Here are 11 crystals that contain tellurium, with their density of states near the Fermi level and mean nearest-neighbour distance as calculated with PBE+D3(BJ) using VASP 6.6.1.

```
crystal      structure  DOS within 0.2 eV of the Fermi level (states/eV per atom)  mean nearest-neighbour distance (Å)
PtSnTe4           P2/m                                                       0.37                                2.774
PtSn2Te6         P-3m1                                                       0.51                                2.905
Ti2TeSeS2         P3m1                                                       0.38                                2.502
SnTe2           P6_3mc                                                       0.52                                3.003
Cd2BiPTe6         P31m                                                       0.46                                2.800
GaTlTeSe         P-3m1                                                       0.14                                2.665
HfPd2Te4Se2       P3m1                                                       0.48                                2.689
NbSnTe4           P3m1                                                       0.84                                2.875
Fe4Te3S           P4mm                                                       0.68                                2.395
ScTaTe2Se2       P-6m2                                                       0.89                                2.734
ZrVTe2S2          P3m1                                                       0.61                                2.563
```

Looking at density of states near the Fermi level alone, ScTaTe2Se2 leads with 0.89 states/eV per atom, and GaTlTeSe trails with 0.14 states/eV per atom. As for density of states near the Fermi level and mean nearest-neighbour distance, the table gives no sign that one tracks the other.